This table holds distance to the site's neighbours and change in volume per atom of 9 cobalt-doped crystals, all worked out by calculation in MACE 0.3.16 with MACE-MPA-0.

| crystal | crystal structure | defect | mean distance to neighbours (Å) | change in volume (%) |
|---|---|---|---|---|
| LiAlO2 | P3m1 | Co-doped, cell of 36 atoms | 1.998 | 0.5 |
| MgNi4O8 | R-3m | Co-doped, cell of 26 atoms | 2.010 | 0.2 |
| Al3BN4 | P-43m | Co-doped, cell of 32 atoms | 2.020 | 3.2 |
| FeS2 | Pnnm | Co-doped, cell of 24 atoms | 2.247 | 0.4 |
| Ni | fcc | Co-doped, cell of 27 atoms | 2.482 | 0.1 |
| FeNi6Pt | Fm-3m | Co-doped, cell of 32 atoms | 2.492 | −1.5 |
| MgAl2Cu | Cmcm | Co-doped, cell of 32 atoms | 2.534 | −0.7 |
| GaCuTe2 | I-42d | Co-doped, +1.6% biaxial strain in the (001) plane, cell of 32 atoms | 2.570 | −0.2 |
| Ta2Ni | I4/mcm | Co-doped, cell of 24 atoms | 2.588 | −0.1 |

Of the crystals listed, Co-doped Ta2Ni has the largest distance to the site's neighbours (2.588 Å). The smallest belongs to Co-doped LiAlO2 (1.998 Å). A larger distance to the site's neighbours tends to go with a smaller change in volume per atom, though not in every case. Co-doped Ta2Ni and Co-doped FeNi6Pt are an exception. The distance to the site's neighbours of Co-doped Ta2Ni, 2.588 Å, exceeds that of Co-doped FeNi6Pt, 2.492 Å, yet the change in volume per atom of Co-doped Ta2Ni is larger: −0.1 % against −1.5 %. Co-doped LiAlO2 (1.998 Å) and Co-doped Al3BN4 (2.020 Å) are close in distance to the site's neighbours, yet their change in volume per atom values, 0.5 % and 3.2 %, differ clearly.